## Crystals of space group Cm, calculated minimum direct gaps

The table below lists the minimum direct gaps of 7 crystals of space group Cm, calculated with PBEsol+D3 in GPAW. The geometries used were taken from prior relaxations with PBE+D3(BJ). The mean atomic mass listed was obtained from the formula of each crystal.

| crystal | mean atomic mass (u) | minimum direct gap (eV) |
|---|---|---|
| AlB3P2N2 | 18.7 | 1.82 |
| Sn3Se4S2 | 81.8 | 0.60 |
| As4P3Br3 | 63.2 | 0.37 |
| SiGeP2 | 40.7 | 0.29 |
| GaIn3Se4 | 91.3 | 0.24 |
| In6Te2Se3S | 101.1 | 0.21 |
| Bi3SbTe6 | 151.4 | 0.16 |

The minimum direct gap ranged from 0.16 eV for Bi3SbTe6 to 1.82 eV for AlB3P2N2. Crystals with a larger minimum direct gap generally had a lower mean atomic mass.

Sn3Se4S2 and SiGeP2 went against this trend. Sn3Se4S2 had the larger minimum direct gap of the two (0.60 eV against 0.29 eV), yet its mean atomic mass was higher: 81.8 u against 40.7 u. Of the entries, 3 contain phosphorus. Their mean minimum direct gap was 0.83 eV, against 0.30 eV for the others.